**Exercise: comparing minimum optical phonon frequency and volume per atom across crystals of space group I4/mcm**

Let us work through a set of 10 crystals of space group I4/mcm. Their minimum optical phonon frequency and volume per atom were calculated with MACE at the MACE-MPA-0 level and are listed below. The mean atomic mass listed here follows from the formula and does not depend on the calculations.

| crystal | mean atomic mass (u) | min. optical phonon at Γ (cm⁻¹) | volume per atom (Å³) |
|---|---|---|---|
| CuIr2 | 149 | 64.2 | 13.7 |
| Ba2Mg | 100 | -35.4 | 50.4 |
| In2Cu | 98 | 60.8 | 20.3 |
| MgSb2 | 89 | -45.3 | 25.3 |
| AgAs2 | 86 | -115.3 | 19.8 |
| Zr2Ni | 80 | 81.0 | 18.7 |
| SrSnO3 | 51 | -85.6 | 13.7 |
| VCdO3 | 42 | -320.9 | 11.3 |
| MgGeO3 | 29 | -288.3 | 9.8 |
| Ca3TiO5 | 28 | -156.3 | 13.7 |

The highest minimum optical phonon frequency in the table belongs to Zr2Ni (81.0 cm⁻¹). The lowest belongs to VCdO3 (-320.9 cm⁻¹). As a rule, mean atomic mass and minimum optical phonon frequency move together in this table. A higher mean atomic mass tends to come with a higher minimum optical phonon frequency, though not in every case. Compare Ba2Mg and Zr2Ni. Ba2Mg has the higher mean atomic mass, 100 u against 80 u. But its minimum optical phonon frequency, -35.4 cm⁻¹, is lower than the 81.0 cm⁻¹ of Zr2Ni. The 4 crystals that contain oxygen have a mean minimum optical phonon frequency of -212.8 cm⁻¹. For the others, the mean is 1.7 cm⁻¹.

Before going on, check the phonon frequencies for negative values. A negative value here means the frequency is imaginary, and that in turn means the structure is not stable in this form.